Each row gives lattice parameter b, mean nearest-neighbour distance and density for one of 10 crystals of space group P2/m that contain nitrogen. The numbers were calculated with PBEsol, using VASP 6.6.1.

```json
[
  {"crystal": "Y3Sc2InN6", "b (Å)": 3.333, "mean nearest-neighbour distance (Å)": 2.3200, "density (g/cm³)": 5.909},
  {"crystal": "YScIn2N4", "b (Å)": 3.333, "mean nearest-neighbour distance (Å)": 2.3045, "density (g/cm³)": 6.884},
  {"crystal": "Y4Sc3AlN8", "b (Å)": 3.272, "mean nearest-neighbour distance (Å)": 2.2764, "density (g/cm³)": 5.268},
  {"crystal": "ZrHf2C2N", "b (Å)": 3.247, "mean nearest-neighbour distance (Å)": 2.2750, "density (g/cm³)": 11.118},
  {"crystal": "YSc2InN4", "b (Å)": 3.275, "mean nearest-neighbour distance (Å)": 2.2744, "density (g/cm³)": 5.890},
  {"crystal": "Zr7HfN8", "b (Å)": 3.215, "mean nearest-neighbour distance (Å)": 2.2618, "density (g/cm³)": 8.209},
  {"crystal": "Y2Sc2AlInN6", "b (Å)": 3.277, "mean nearest-neighbour distance (Å)": 2.2584, "density (g/cm³)": 5.637},
  {"crystal": "NbMo3N4", "b (Å)": 2.858, "mean nearest-neighbour distance (Å)": 2.1651, "density (g/cm³)": 9.077},
  {"crystal": "TiNb7N8", "b (Å)": 3.073, "mean nearest-neighbour distance (Å)": 2.1474, "density (g/cm³)": 8.119},
  {"crystal": "HfTi7N8", "b (Å)": 3.004, "mean nearest-neighbour distance (Å)": 2.1029, "density (g/cm³)": 6.773}
]
```

Among the entries, 5 contain yttrium. Their lattice parameter b averages 3.298 Å, while the other crystals average 3.079 Å. On the whole, the mean nearest-neighbour distance is larger in crystals whose lattice parameter b is larger. Y2Sc2AlInN6 breaks the pattern when set beside ZrHf2C2N. Its lattice parameter b is larger (3.277 Å against 3.247 Å). Its mean nearest-neighbour distance, however, is smaller (2.2584 Å against 2.2750 Å).